We calculated the lattice parameter a, formation energy and lattice parameter b of 13 crystals of space group Cmm2 that contain oxygen with LDA, running the calculations in VASP. The table gathers the results. Note the difference in origin: the mean atomic mass follows from the formula, not from the calculations.

```
crystal     a (Å)  formation energy (eV/atom)  mean atomic mass (u)  b (Å)
IrRu2MoO8  6.3977                     -1.6206                 51.53   6.52
VIrRu2O8   6.3208                     -1.7154                 47.77   6.38
NbIrRu2O8  6.4097                     -1.7989                 51.27   6.54
TiIrRu2O8  6.3350                     -1.8474                 47.52   6.39
SiGeSn2O8  6.3499                     -2.2707                 38.84   6.37
HfGeSn2O8  6.5780                     -2.4936                 51.38   6.61
TaNbMo2O8  6.8744                     -2.6786                 49.48   6.89
Hf2VIrO8   6.5786                     -2.9024                 60.68   6.65
Hf2NbIrO8  6.6797                     -3.0043                 64.17   6.72
Hf2TaIrO8  6.6844                     -3.0425                 71.51   6.72
Hf2NbVO8   6.6286                     -3.3752                 52.40   6.66
Hf2TiNbO8  6.6498                     -3.5435                 52.15   6.70
ScHf2NbO8  6.6795                     -3.6970                 51.90   6.75
```

As a rough rule, crystals with a larger lattice parameter b also tend to have a larger lattice parameter a. The trend breaks for ScHf2NbO8 and Hf2TaIrO8: ScHf2NbO8 has a larger lattice parameter b (6.75 Å, against 6.72 Å for Hf2TaIrO8), but the lattice parameter a of ScHf2NbO8 is smaller, at 6.6795 Å against 6.6844 Å. Group the crystals by whether they contain ruthenium. The 4 that do have a mean lattice parameter a of 6.3658 Å, the others one of 6.6337 Å. In Hf2VIrO8 6.5786 Å, Hf2NbIrO8 6.6797 Å, Hf2TaIrO8 6.6844 Å, a single element is replaced by the next one down its group each time, and the lattice parameter a goes up with each replacement. The largest lattice parameter a belongs to TaNbMo2O8 (6.8744 Å), the smallest to VIrRu2O8 (6.3208 Å).